This report covers 10 silicon-doped crystals. For each of them I calculated the change in volume per atom and distance to the site's neighbours with MACE-MPA-0 in MACE 0.3.16, and the table gives the values.

```
crystal,crystal structure,defect,change in volume (%),mean distance to neighbours (Å)
ScPO4,I4_1/amd,"Si-doped, cell of 36 atoms",1.063,1.64
BaLi2MgP2O8,P-3,"Si-doped, cell of 42 atoms",1.060,1.65
AlIn5As6,Cm,"Si-doped, cell of 24 atoms",-0.231,2.55
Ga3In3SbAs5,Cm,"Si-doped, cell of 36 atoms",-0.376,2.48
FeAs2,Pnnm,"Si-doped, cell of 24 atoms",-0.452,2.38
ZnGa2Te4,I-4,"Si-doped, cell of 35 atoms",-0.833,2.57
AlGa2N3,R3,"Si-doped, cell of 24 atoms",-1.094,1.80
Sc3Ga2InN6,Cm,"Si-doped, cell of 48 atoms",-1.225,2.05
Mg2As2O7,C2/m,"Si-doped, cell of 33 atoms",-1.893,1.65
Ga3InO6,R3,"Si-doped, cell of 40 atoms",-2.309,1.86
```

Si-doped ZnGa2Te4 comes out with the largest distance to the site's neighbours in the table, 2.57 Å, while the smallest distance to the site's neighbours, 1.64 Å, belongs to Si-doped ScPO4. The values of distance to the site's neighbours do not follow the change in volume per atom in any obvious way. For the 4 entries that contain oxygen, I get a mean distance to the site's neighbours of 1.70 Å. The other crystals give a mean of 2.30 Å.